## Computed ionisation energy, band gap and electron affinity for a set of films that contain gallium

This table collects the calculated ionisation energy, band gap and electron affinity of 20 films that contain gallium. VASP serves for all calculations, which use LAK. All calculations use structures that we first relax with r2SCAN.

| crystal | crystal structure | film | ionisation energy (eV) | band gap (eV) | electron affinity (eV) |
|---|---|---|---|---|---|
| CaGaGeH(11-20) | P3m1 | 6.2 Å | 4.230 | 0.496 | 3.73 |
| GaIn2Sb3(010) | Imm2 | 20.3 Å | 4.585 | 0.583 | 4.00 |
| GaSb(10-10) | wurtzite | 14.9 Å | 4.551 | 0.712 | 3.84 |
| SrGaSiH(11-20) | P3m1 | 8.3 Å | 4.079 | 0.777 | 3.30 |
| Al2Ga3InSb6(010) | Cm | 13.1 Å | 4.781 | 0.938 | 3.84 |
| GaP(110) | zinc blende | 5.8 Å | 5.774 | 0.939 | 4.84 |
| Al2GaSb3(010) | Imm2 | 13.1 Å | 4.881 | 0.947 | 3.93 |
| Al4GaSb5(010) | Imm2 | 10.9 Å | 4.933 | 0.966 | 3.97 |
| AlGa2Sb2As(010) | Imm2 | 8.6 Å | 4.840 | 1.043 | 3.80 |
| GaBP2(11-20) | R3m | 7.1 Å | 5.696 | 1.193 | 4.50 |
| GaAs(110) | zinc blende | 8.0 Å | 5.270 | 1.464 | 3.81 |
| Ga2SeS(100) | Pmn2_1 | 9.3 Å | 5.468 | 1.534 | 3.93 |
| GaInAs2(11-20) | P3m1 | 8.3 Å | 5.387 | 1.704 | 3.68 |
| Al2GaAs2P(11-20) | P3m1 | 7.9 Å | 5.688 | 1.738 | 3.95 |
| ScGaN2(11-20) | P3m1 | 5.0 Å | 4.599 | 1.806 | 2.79 |
| GaIn4As5(11-20) | R3m | 4.2 Å | 5.362 | 1.892 | 3.47 |
| AlGaIn3P5(11-20) | R3m | 8.1 Å | 5.756 | 1.938 | 3.82 |
| Al2GaInN4(010) | Cm | 8.1 Å | 5.663 | 1.948 | 3.72 |
| Al3GaInP5(11-20) | R3m | 7.8 Å | 5.951 | 1.971 | 3.98 |
| GaInP2(11-20) | P3m1 | 8.0 Å | 5.775 | 2.176 | 3.60 |

- The band gap and the ionisation energy follow a common trend: where the band gap is larger, the ionisation energy is usually higher too.
- One exception is ScGaN2(11-20): its band gap is larger than that of GaP(110) (1.806 eV against 0.939 eV), yet its ionisation energy is lower (4.599 eV against 5.774 eV).
- We find a further counterexample in GaIn4As5(11-20) and GaBP2(11-20). With 1.892 eV, GaIn4As5(11-20) has the larger band gap, while GaBP2(11-20) reaches 1.193 eV. The ionisation energy of GaIn4As5(11-20), however, is lower, at 5.362 eV compared with 5.696 eV for GaBP2(11-20).
- Averaged over the 6 crystals that contain antimony, the band gap is 0.865 eV. The other crystals give a mean of 1.541 eV.